## Calculated band gap, mean nearest-neighbour distance and electron affinity of films with (11-20) faces

For 9 films with (11-20) faces, we calculated band gap, mean nearest-neighbour distance and electron affinity with AM05, using SIESTA 5.4.2. The results are given in the following table.

```
crystal             crystal structure                   film  band gap (eV)  mean nearest-neighbour distance (Å)  electron affinity (eV)
Ca2SbBr(11-20)                  P-6m2                  7.9 Å          1.425                                 3.00                     2.1
SbAs(11-20)                       R3m                 10.1 Å          0.218                                 2.65                     4.4
Cd3Hg3Te2S4(11-20)                  –  7 Å, S at the surface          0.753                                 2.64                     4.8
ZnTe(11-20)                  wurtzite                 12.8 Å          2.003                                 2.63                     3.2
Cd2SeS(11-20)                     R3m                  6.3 Å          1.814                                 2.53                     3.9
RbLaO2(11-20)                    R-3m                  5.6 Å          1.967                                 2.45                     0.4
MgZnSe2(11-20)                   P3m1                  4.1 Å          3.169                                 2.45                     3.1
LaLuO3(11-20)                    P3m1                  3.7 Å          3.351                                 2.14                     0.9
LiTaO3(11-20)                     R-3                  5.3 Å          4.022                                 1.90                     2.9
```

There is a general tendency for the band gap to be smaller in crystals whose mean nearest-neighbour distance is larger. Not every pair follows the rule. For Ca2SbBr(11-20) the mean nearest-neighbour distance is 3.00 Å and for SbAs(11-20) it is 2.65 Å, yet the band gap of Ca2SbBr(11-20) (1.425 eV) is larger than that of SbAs(11-20) (0.218 eV). The mean nearest-neighbour distance ranges from 1.90 Å for LiTaO3(11-20) to 3.00 Å for Ca2SbBr(11-20).